# Computed change in volume per atom and distance to the site's neighbours for a set of point defects in crystals that contain arsenic

Values of change in volume per atom and distance to the site's neighbours are given for 18 point defects in crystals that contain arsenic. They were obtained from r2SCAN calculations run in VASP 6.6.1.

\begin{tabular}{lrrrr}
\hline
crystal & crystal structure & defect & change in volume (\%) & mean distance to neighbours (Å) \\
\hline
CaAs2O6 & P-31m & Sn-doped, cell of 27 atoms & 3.4 & 2.0497 \\
In3SbAsP & Pm & Te-doped, cell of 24 atoms & 3.3 & 2.9081 \\
KSnAs & P6\_3mc & Bi-doped, cell of 24 atoms & 1.8 & 2.8035 \\
Ga2AsP & P3m1 & Se-doped, cell of 32 atoms & 1.5 & 2.5520 \\
TaNbAsP & Pc & Hf-doped, cell of 32 atoms & 0.7 & 2.6151 \\
Al3AsPN & P3m1 & Se-doped, cell of 48 atoms & 0.4 & 2.4980 \\
InBBiAs & R3m & 25\% Se & 0.0 & 2.4035 \\
Al5InAs6 & Cm & Si-doped, cell of 24 atoms & -0.2 & 2.4312 \\
Al2Ga3As5 & R3m & Zn-doped, cell of 30 atoms & -0.2 & 2.4428 \\
AlGa3InAs5 & Imm2 & 10\% Si & -0.4 & 2.4056 \\
Al7GaAs8 & P-4m2 & Si-doped, cell of 32 atoms & -0.4 & 2.4056 \\
Al5GaAs2P4 & P3m1 & 20\% Zn & -0.5 & 2.4370 \\
Ga2AsN & R3m & C-doped, cell of 28 atoms & -0.6 & 2.0549 \\
TaCd2SbAs4 & Pmm2 & Si-doped, cell of 32 atoms & -0.9 & 2.6006 \\
TaNb3As2P2 & Cm & W-doped, cell of 24 atoms & -1.0 & 2.5438 \\
Al6Sb3As2P & P3m1 & Si-doped, cell of 48 atoms & -1.3 & 2.4205 \\
InAs & zinc blende & 25\% Nb & -1.6 & 2.5712 \\
GaBAsP & R3m & S-doped, cell of 28 atoms & -1.7 & 2.2396 \\
\hline
\end{tabular}

Sn-doped CaAs2O6 has the largest change in volume per atom in the table, 3.4 %. The smallest is that of S-doped GaBAsP, -1.7 %. No trend linking distance to the site's neighbours to change in volume per atom is evident in the data.